For 6 films with (001) faces we calculated the density of states near the Fermi level, maximum atomic spin moment and work function with vdW-DF-cx in SIESTA. The values are set out in the following table. The crystal structures were relaxed beforehand with PBE.

| crystal | crystal structure | film | DOS within 0.2 eV of the Fermi level (states/eV per atom) | max. spin moment of an atom (μB) | work function (eV) |
|---|---|---|---|---|---|
| Fe3Ni2(001) | Immm | 13.3 Å | 0.9 | 2.614 | 3.94 |
| Co3Cu2(001) | Immm | 6.3 Å | 1.0 | 1.655 | 4.31 |
| FeCo4(001) | Immm | 6.3 Å | 1.1 | 2.679 | 4.13 |
| CoNiPt(001) | P2/m | 6.4 Å | 1.3 | 1.910 | 4.97 |
| Ni3Pt2(001) | C2/m | 8.4 Å | 1.7 | 0.829 | 4.51 |
| NiPd(001) | Pmmn | 5.4 Å | 1.9 | 0.883 | 4.65 |

CoNiPt(001) shows the largest work function in the table, at 4.97 eV, whilst Fe3Ni2(001) shows the smallest, at 3.94 eV. A larger work function tends to go with a higher density of states near the Fermi level, although not in every case. Compare Co3Cu2(001) with FeCo4(001): work function 4.31 eV against 4.13 eV, density of states near the Fermi level 1.0 states/eV per atom against 1.1 states/eV per atom. Here the larger work function comes with a lower density of states near the Fermi level, contrary to the tendency.